### Calculated band gap and lattice parameter a of crystals of space group R3m

The table below lists the band gap and lattice parameter a of 6 crystals of space group R3m. All values were calculated with PBE+U in Quantum ESPRESSO.

```
crystal	band gap (eV)	a (Å)
HfTiPb2O6	2.9	5.7584
BaTiO3	2.5	5.7396
SrTiO3	2.2	5.5968
ZnCdSe2	0.6	4.2162
CdZnS2	1.3	4.0186
ZnBeS2	3.0	3.6541
```

In these data the lattice parameter a does not follow the band gap in any evident way. The largest band gap in this set belongs to ZnBeS2 (3.0 eV) and the smallest to ZnCdSe2 (0.6 eV).